Here we look at 16 crystals that contain nitrogen. Their minimum direct gaps, given in the table, come from calculations with LDA carried out in CP2K. Before these calculations, the structures were relaxed with PBE, a different method. The mean atomic mass is simply obtained from the formula of each crystal, not from the calculations.

| crystal | structure | mean atomic mass (u) | minimum direct gap (eV) |
|---|---|---|---|
| AlIn2N3 | Cmc2_1 | 49.8 | 0.52 |
| YIn2N3 | P-3m1 | 60.1 | 0.73 |
| Sc2AlIn2N5 | Imm2 | 41.7 | 1.32 |
| ScInN2 | C2/m | 46.9 | 1.35 |
| ZrSi5N8 | R-3m | 24.6 | 1.41 |
| Al3GaIn2N6 | Cm | 38.7 | 1.55 |
| YAl3N4 | Cmmm | 28.2 | 1.62 |
| GeSnN2 | Ima2 | 54.8 | 1.64 |
| GaN | wurtzite | 41.9 | 1.66 |
| ZnGeN2 | Pna2_1 | 41.5 | 1.80 |
| YAlN2 | R3m | 36.0 | 2.43 |
| Ge2N2O | Cmc2_1 | 37.9 | 2.74 |
| Al5GaN6 | Cm | 24.1 | 3.62 |
| AlB4N5 | R3m | 14.0 | 3.93 |
| Si3N4 | P6_3/m | 20.0 | 4.25 |
| MgSiN2 | Pna2_1 | 20.1 | 4.40 |

The minimum direct gap ranges from 0.52 eV for AlIn2N3 up to 4.40 eV for MgSiN2. There is a general tendency for the mean atomic mass to be lower in crystals whose minimum direct gap is larger, even if not every pair follows it. One exception is ZnGeN2 compared with ZrSi5N8. Its minimum direct gap of 1.80 eV exceeds the 1.41 eV of ZrSi5N8, while its mean atomic mass of 41.5 u is higher than the 24.6 u of ZrSi5N8. We find another departure from the pattern in GeSnN2 and Sc2AlIn2N5. With 1.64 eV, the minimum direct gap of GeSnN2 is larger than the 1.32 eV of Sc2AlIn2N5, and yet the mean atomic mass of GeSnN2, 54.8 u, is higher than that of Sc2AlIn2N5, 41.7 u. A similar minimum direct gap does not guarantee a similar mean atomic mass. For YAl3N4 and GeSnN2 the minimum direct gap is 1.62 eV and 1.64 eV, but the mean atomic mass is 28.2 u and 54.8 u.